For 16 crystals of three elements, the maximum atomic spin moment and formation energy given here were computed with PBE, using GPAW 26.7.0. The mean atomic mass in the table is not a calculated result but follows directly from the chemical formula.

```
crystal            max. spin moment of an atom (μB)  mean atomic mass (u)  formation energy (eV/atom)
Ce2TeO2 (I4/mmm)                              0.871                  88.0                      -2.804
TiCrO4 (Cmmm)                                 1.989                  27.3                      -2.403
VCrO3 (R3c)                                   2.301                  30.2                      -2.016
CrFeO3 (R3c)                                  3.620                  31.2                      -1.599
MnSnO4 (Cmmm)                                 2.756                  39.6                      -1.575
CrBiO3 (R32)                                  2.715                  61.8                      -1.385
Na2RuO3 (C2/m)                                1.421                  32.5                      -1.309
Al5Co4Ni (P4/m)                               0.274                  42.9                      -0.589
MnGaPt (P6_3/mmc)                             3.484                 106.6                      -0.427
Mn4AsP3 (P-6m2)                               2.282                  48.4                      -0.401
FeNi3B3 (Cc)                                  1.229                  37.8                      -0.243
Ga2Fe9Si (I4/mmm)                             2.473                  55.8                      -0.157
Mg2FeB6 (C2/m)                                2.130                  18.8                      -0.093
Mn3SnC (Pm-3m)                                1.087                  59.1                      -0.029
Co4NiRh (Cm)                                  1.809                  66.2                       0.022
MnIn2Ni (P4/mmm)                              3.178                  85.8                       0.058
```

No consistent pattern links the maximum atomic spin moment to the mean atomic mass among these crystals. Of the crystals in the table, CrFeO3 has the largest maximum atomic spin moment, at 3.620 μB, and Al5Co4Ni has the smallest, at 0.274 μB.